The following table summarises calculated band gap and effective electron mass for 12 crystals of space group P-4m2, obtained with PBEsol in VASP.

| crystal | band gap (eV) | electron mass (mₑ) |
|---|---|---|
| Na3Ag3I2O2 | 0.4 | 0.229 |
| Al2Ga2SbAs3 | 0.7 | 0.064 |
| Zr3HfS8 | 0.7 | 0.244 |
| Al3CuAs2Te2 | 0.8 | 0.379 |
| YAlN2 | 0.8 | 0.287 |
| LiInSe2 | 1.2 | 0.152 |
| Ca6As2Br3Cl3 | 1.6 | 0.388 |
| BaLiCuO2 | 2.0 | 0.471 |
| Ba2Sr2Zr2SnPbO12 | 2.3 | 0.377 |
| HfGeSn2O8 | 2.8 | 0.696 |
| GaAl3N4 | 3.1 | 0.373 |
| ZrSi3O8 | 4.7 | 0.735 |

Among all entries, the largest effective electron mass is found for ZrSi3O8 and the smallest effective electron mass for Al2Ga2SbAs3, with values of 0.735 mₑ and 0.064 mₑ respectively. The effective electron mass and the band gap broadly rise together. Where the effective electron mass is larger, the band gap is usually larger too.

A counterexample is provided by Ca6As2Br3Cl3, whose effective electron mass of 0.388 mₑ is larger than the 0.373 mₑ of GaAl3N4, while its band gap of 1.6 eV is smaller than that of GaAl3N4, which is 3.1 eV. Likewise, Zr3HfS8 does not follow the tendency when set beside LiInSe2. Its effective electron mass of 0.244 mₑ is larger than the 0.152 mₑ of LiInSe2, while its band gap, at 0.7 eV, is smaller than the 1.2 eV of LiInSe2. The 5 crystals that contain oxygen have a mean effective electron mass of 0.502 mₑ, while the mean for the remaining crystals is 0.270 mₑ. These calculations do not settle whether every crystal listed can be made, and some of them have so far existed only on paper.